# Effective hole mass and mean nearest-neighbour distance across crystals of space group I4mm

The rows hold 6 crystals of space group I4mm. Their effective hole mass and mean nearest-neighbour distance are calculated values, obtained with LDA in the unnamed code. The mean atomic masses need no calculation. The formulas fix them.

```
crystal      hole mass (mₑ)  mean atomic mass (u)  mean nearest-neighbour distance (Å)
K3NaGa6               0.535                    56                                 2.78
Rb2TeBrCl5            1.315                    62                                 2.76
Cs2TiBrCl5            0.993                    63                                 2.60
Cs2TiIBrCl4           0.746                    74                                 2.66
BaHf2PbO6             1.038                    80                                 2.16
YBiTeO2               0.380                    91                                 2.46
```

No crystal in the table exceeds K3NaGa6 in mean nearest-neighbour distance, at 2.78 Å. None falls below BaHf2PbO6, at 2.16 Å. Where the mean nearest-neighbour distance is larger, the mean atomic mass is mostly lower. Exceptions exist. Take Cs2TiIBrCl4: its mean nearest-neighbour distance, 2.66 Å, is larger than that of Cs2TiBrCl5, 2.60 Å. Yet its mean atomic mass, 74 u, is higher than that of Cs2TiBrCl5, 63 u.

These calculations do not show whether all of these crystals can be made. Some exist only on paper.